The following table gives distance to the site's neighbours and change in volume per atom for 13 point defects in crystals that contain phosphorus. These are calculated values, obtained with UPET 0.3.1 at the PET-MAD-S 1.6+D3(BJ) level.

```
crystal     crystal structure                                                                defect  mean distance to neighbours (Å)  change in volume (%)
In6As5P                  C222                                            Te-doped, cell of 24 atoms                             2.87                 2.355
ZnGeP2                  I-42d                                            Sn-doped, cell of 32 atoms                             2.54                 2.353
InP               zinc blende                                            Sn-doped, cell of 32 atoms                             2.70                 2.140
Al5As3P2                  R3m                                            Sn-doped, cell of 30 atoms                             2.57                 1.832
In6AsP5                    Cm                                            Se-doped, cell of 24 atoms                             2.71                 1.326
Cu3PSe4                 I-42m                                            As-doped, cell of 32 atoms                             2.42                 1.176
Au2P3                    C2/m                                                              5.56% As                             2.34                 0.921
Al2GaAs2P                P3m1                                            Ge-doped, cell of 24 atoms                             2.39                 0.501
In3CuP2Te2              P-4m2                                             S-doped, cell of 32 atoms                             2.65                 0.416
AlIn3P4                 P-43m                                            Ge-doped, cell of 32 atoms                             2.37                 0.071
AlInAsP                   R3m  Sn-doped, −1.5% biaxial strain in the (0001) plane, cell of 28 atoms                             2.54                 0.051
GaAlP2                    R3m                                                              14.3% Ge                             2.34                −0.203
InBP2                   P-4m2                                            Si-doped, cell of 32 atoms                             2.27                −1.981
```

There is a general tendency for the distance to the site's neighbours to be larger where the change in volume per atom is larger. Au2P3 with 5.56% As and Sn-doped AlInAsP are an exception: the change in volume per atom of Au2P3 with 5.56% As is larger (0.921 % against 0.051 %), but its distance to the site's neighbours of 2.34 Å is smaller than that of Sn-doped AlInAsP (2.54 Å).